Below, the band gaps of 11 crystals that contain zinc are shown. These values were obtained from PBE+D3(BJ) calculations in VASP. The crystal structures were relaxed beforehand with r2SCAN. This is a different method. The mean atomic mass is not a result of the calculations. It follows from the formula.

```
crystal	band gap (eV)	mean atomic mass (u)
ZnTe (rock salt)	0.0	96.5
ZnCd3Te4 (Pm-3m)	0.0	114.1
CaZn2 (P6/mmm)	0.0	56.9
ZnAg (CsCl type)	0.0	86.6
ZnSiBi2 (I-42d)	0.0	127.9
Zn2BeTeS2 (Imm2)	1.4	55.2
Zn4SiGe3N8 (P1)	2.1	38.7
MgZn2CdSi2O8 (C2/m)	2.3	32.3
ZnSiN2 (Pna2_1)	3.4	30.4
ZnF2 (fluorite)	3.5	34.5
CaZn3F8 (Pm-3m)	3.9	32.4
```

For MgZn2CdSi2O8, the mean atomic mass is 32.3 u, and for CaZn3F8, 32.4 u. These are nearly the same. The band gap values, 2.3 eV and 3.9 eV, are not. Crystals with a higher mean atomic mass mostly have a smaller band gap. This is a tendency, not a strict rule. Against this tendency, the band gap of ZnF2 (3.5 eV) is larger than that of MgZn2CdSi2O8 (2.3 eV), although ZnF2 has a higher mean atomic mass (34.5 u against 32.3 u). CaZn3F8 and ZnSiN2 also go against the tendency. CaZn3F8 has the higher mean atomic mass (32.4 u against 30.4 u). Yet its band gap is larger than that of ZnSiN2: 3.9 eV against 3.4 eV. Of these crystals, 3 contain tellurium. Their mean band gap is 0.5 eV. For the others, it is 1.9 eV.